Maximum shift of a host atom, outward shift of the neighbours and defect formation energy in point defects in crystals that contain silicon

Below are maximum shift of a host atom, outward shift of the neighbours and defect formation energy for 11 point defects in crystals that contain silicon. The values come from MACE-MPA-0 calculations run in MACE.

\begin{tabular}{lrrrrr}
\hline
crystal & crystal structure & defect & max. shift of a host atom (Å) & mean outward shift of neighbours (Å) & defect formation energy (eV) \\
\hline
Ni5Pt3Si8 & Pm & Ni vacancy (site 4 of 5), cell of 31 atoms & 0.25 & -0.063 & 1.8 \\
Si13Ge3 & Pm & Si vacancy (site 10 of 13), cell of 31 atoms & 0.36 & -0.230 & 2.6 \\
Si3C3N8 & Pm & N vacancy (site 4 of 8), cell of 41 atoms & 0.47 & 0.415 & -0.1 \\
CoNiSi4 & P4/mmm & Ni-on-Si antisite, cell of 24 atoms & 0.10 & -0.027 & 0.3 \\
GeSiC2 & P6\_3mc & C vacancy (next to 3 Ge and 1 Si), cell of 31 atoms & 0.10 & -0.094 & 1.9 \\
WSiC2 & P3m1 & C vacancy (next to 1 Si and 3 W), cell of 35 atoms & 0.60 & 0.035 & 0.6 \\
Si5PbC6 & P3m1 & C vacancy (site 4 of 6), cell of 35 atoms & 0.11 & -0.012 & 3.0 \\
TiSi2C3 & I-4m2 & C-on-Si antisite, cell of 54 atoms & 0.37 & -0.268 & 3.6 \\
Si5GeN8 & R-3m & Si vacancy (6-fold site), cell of 27 atoms & 0.21 & 0.148 & 8.4 \\
Hf2SiSnO8 & I-4m2 & Hf vacancy (4-fold site), cell of 23 atoms & 0.26 & 0.018 & 16.8 \\
Si5Ge & P3m1 & Ge-on-Si antisite (site 4 of 10), cell of 48 atoms & 0.05 & 0.043 & 0.0 \\
\hline
\end{tabular}

Of all entries, the C vacancy in WSiC2 shows the largest maximum shift of a host atom (0.60 Å) and the Ge-on-Si antisite in Si5Ge the smallest (0.05 Å). No clear link between defect formation energy and maximum shift of a host atom appears here.

Each defect is neutral, and its energy counts atoms exchanged with the pure elements.